Below are 8 crystals with the rock-salt structure with their lattice parameter a, density and formation energy. All values come from PET-OMat-S calculations run in UPET.

```
crystal,a (Å),density (g/cm³),formation energy (eV/atom)
MoP,4.96,6.9,0.0062
YN,4.90,5.8,-1.7887
HgSe,5.81,9.5,-0.0431
GeSe,5.67,5.5,-0.2046
HgS,5.58,8.9,0.0412
HgTe,6.15,9.4,0.0029
ScS,5.22,3.6,-1.8738
WP,4.98,11.6,0.3528
```

The formation energy and the density tend to rise together: where the formation energy is higher, the density is usually higher. MoP and HgSe break the pattern. MoP has the higher formation energy, 0.0062 eV/atom to -0.0431 eV/atom, but its density is lower, 6.9 g/cm³ to 9.5 g/cm³. Replacing the element by the next one down its group changes the formation energy in both directions: HgS 0.0412 eV/atom, HgSe -0.0431 eV/atom, HgTe 0.0029 eV/atom.